The table that follows gathers 14 crystals of four elements together with their net spin moment per atom, formation energy and density. The values are not measured but calculated, with PBE+D3(BJ) as implemented in VASP 6.6.1.

```
crystal    structure  net moment per atom (μB)  formation energy (eV/atom)  density (g/cm³)
LaCeTeI2         R3m                      0.24                     -1.5791              6.0
ZrHfV2S8        C2/m                      0.17                     -1.2477              4.6
VWMo2S8         P3m1                      0.07                     -0.9884              5.5
V2WMoS8        P-6m2                      0.13                     -0.9840              5.2
Ti2ReMoS8       P3m1                      0.04                     -0.9771              5.0
TiReMo2S8       P3m1                      0.05                     -0.9125              5.4
HfVPtSe6        P3m1                      0.13                     -0.7529              7.8
MgMnPCl          R3m                      1.08                     -0.7228              3.2
LiVBrN         P-6m2                      0.10                     -0.6669              5.1
VReSe2S2        P3m1                      0.03                     -0.5634              7.3
VW3Te2Se6       P3m1                      0.07                     -0.4476              8.9
NbVAs2Br2         Cm                      0.18                     -0.4202              6.1
MnInBiTe4        R3m                      0.66                     -0.2077              7.2
VBiAs2Cl2      P-6m2                      0.15                     -0.1644              6.3
```

The largest net spin moment per atom in the table belongs to MgMnPCl and the smallest to VReSe2S2. Between net spin moment per atom and density the table shows no evident connection. The 9 crystals that contain vanadium have a mean net spin moment per atom of 0.11 μB, the others one of 0.41 μB.